# A table of outward shift of the neighbours and maximum shift of a host atom for point defects in crystals that contain tellurium

Here we summarize PBE+D3(BJ) calculations in VASP of the outward shift of the neighbours and maximum shift of a host atom for 7 point defects in crystals that contain tellurium.

```
crystal,crystal structure,defect,mean outward shift of neighbours (Å),max. shift of a host atom (Å)
BiTeCl,P6_3mc,"Te-on-Bi antisite, cell of 24 atoms",0.1,0.2
Bi3Sb3Te4Se2,P3m1,"Sb vacancy (site 1 of 3), cell of 35 atoms",0.1,0.2
TiWTe2S2,P-6m2,"W-on-Ti antisite, cell of 24 atoms",0.0,0.0
InSbTe2Se,R3m,"Sb vacancy (site 1 of 2), cell of 29 atoms",0.0,0.4
Ga4TeSe2S,P3m1,"Ga-on-Te antisite, cell of 32 atoms",-0.2,0.3
Hf2TeSe3,P2_1/m,"Hf vacancy (next to 6 Se), cell of 23 atoms",-0.3,1.9
InTe,P6_3/mmc,"In vacancy, cell of 31 atoms",-0.7,1.3
```

On the whole, a larger maximum shift of a host atom goes with a smaller outward shift of the neighbours, but not in every case. The trend does not hold for the Te-on-Bi antisite in BiTeCl and the W-on-Ti antisite in TiWTe2S2. With 0.2 Å against 0.0 Å, the Te-on-Bi antisite in BiTeCl has the larger maximum shift of a host atom, and still its outward shift of the neighbours, at 0.1 Å, is larger than that of the W-on-Ti antisite in TiWTe2S2, at 0.0 Å. The maximum shift of a host atom spans from 0.0 Å for the W-on-Ti antisite in TiWTe2S2 to 1.9 Å for the Hf vacancy in Hf2TeSe3.